The formation energy, density, mean nearest-neighbour distance and minimum optical phonon frequency given here for 10 crystals that contain niobium are results of MACE-MPA-0 calculations carried out with MACE.

```
crystal              formation energy (eV/atom)  density (g/cm³)  mean nearest-neighbour distance (Å)  min. optical phonon at Γ (cm⁻¹)
Ti2Nb2CN (Pm)                             -0.88              6.4                               2.1255                            110.7
Zr2TaNbO8 (P-4m2)                         -2.99              7.2                               2.0656                           -101.1
Ba3SrTaNbSe9 (P3m1)                       -1.32              5.2                               2.7291                            -62.6
TaNbS8 (P422)                             -0.55              4.6                               2.2997                            104.3
HfNbNO3 (P2_1)                            -2.68              8.0                               2.0259                             94.5
TaNb3N4 (Pmmm)                            -0.94              9.6                               2.1751                           -162.5
BaNbIr6Si4 (P6/mmm)                       -0.38             12.6                               2.5422                            -97.7
TiNbAsC (P4/mmm)                          -0.22              6.7                               2.3921                           -221.5
NbCu (WC type)                             0.31              8.2                               2.8066                             75.6
TiNbC2 (P4/mmm)                           -0.74              6.3                               2.2037                            212.1
```

The mean nearest-neighbour distance ranges from 2.0259 Å for HfNbNO3 to 2.8066 Å for NbCu. Crystals with a larger mean nearest-neighbour distance tend to have a higher formation energy as well. Ba3SrTaNbSe9 does not follow this tendency. Compared with TaNbS8, it has the larger mean nearest-neighbour distance (2.7291 Å against 2.2997 Å), but the lower formation energy (-1.32 eV/atom against -0.55 eV/atom). In the phonon table, imaginary frequencies are given with a negative sign. Their presence means that this form of the structure is not stable.